Calculated minimum direct gap and effective hole mass for crystals of four elements

All values in the table come from LDA calculations in SIESTA 5.4.2, and they cover the minimum direct gap and effective hole mass of 13 crystals of four elements. For the geometries, I used structures relaxed with PBEsol.

```
crystal      structure  minimum direct gap (eV)  hole mass (mₑ)
YSc3In2N6         C2/m                    0.620           0.482
Zr2HfSnS8          I-4                    0.959           0.501
AlGaP2S8            C2                    2.099           0.660
Ca2YInSe5       Cmc2_1                    1.268           0.696
MgPb3Te2Se2       P3m1                    1.037           0.787
SrHfAl2O6       P4/mmm                    2.709           0.800
HfSnPb2O6         P4mm                    2.539           1.013
ScInC3N6           R3c                    2.613           1.257
Si2GeSnO8         Cmm2                    2.192           1.352
Si2GeSnO8           Pm                    2.107           1.382
ZrHfGe2O8        I-4m2                    4.102           2.250
Al2Ga2GeO8        C2/m                    2.921           2.689
Na6AsPO8           P23                    3.208           4.553
```

Broadly speaking, a crystal with a larger effective hole mass also has a larger minimum direct gap, but the pattern is not strict. Si2GeSnO8 (Pm) and SrHfAl2O6 go the other way. The effective hole mass is 1.382 mₑ for Si2GeSnO8 (Pm) and 0.800 mₑ for SrHfAl2O6, so larger for Si2GeSnO8 (Pm), but the minimum direct gap of Si2GeSnO8 (Pm) is smaller, 2.107 eV against 2.709 eV. Take MgPb3Te2Se2 and SrHfAl2O6. Their effective hole mass is almost equal (0.787 mₑ against 0.800 mₑ), while their minimum direct gap differs clearly (1.037 eV against 2.709 eV).